# Lattice parameter b and density of crystals of space group Cm that contain bismuth: calculated values

The table lists the calculated lattice parameter b and density of 6 crystals of space group Cm that contain bismuth, obtained at the AM05 level with SIESTA 5.4.2. Unlike the other columns, the mean atomic mass required no calculation beyond the formula.

| crystal | b (Å) | density (g/cm³) | mean atomic mass (u) |
|---|---|---|---|
| In2Ag2Bi | 4.59 | 9.57 | 130.9 |
| Bi3Sb | 4.50 | 9.10 | 187.2 |
| Bi3As | 4.38 | 9.21 | 175.5 |
| PbBi3 | 4.37 | 10.13 | 208.5 |
| Bi3P | 4.31 | 9.05 | 164.5 |
| GeBi3 | 4.30 | 9.27 | 174.9 |

The largest lattice parameter b belonged to In2Ag2Bi (4.59 Å), the smallest to GeBi3 (4.30 Å). Knowing the density of a crystal here said little about its lattice parameter b. Where only one element changed, moving down its group, the lattice parameter b went up steadily: Bi3P 4.31 Å, Bi3As 4.38 Å, Bi3Sb 4.50 Å.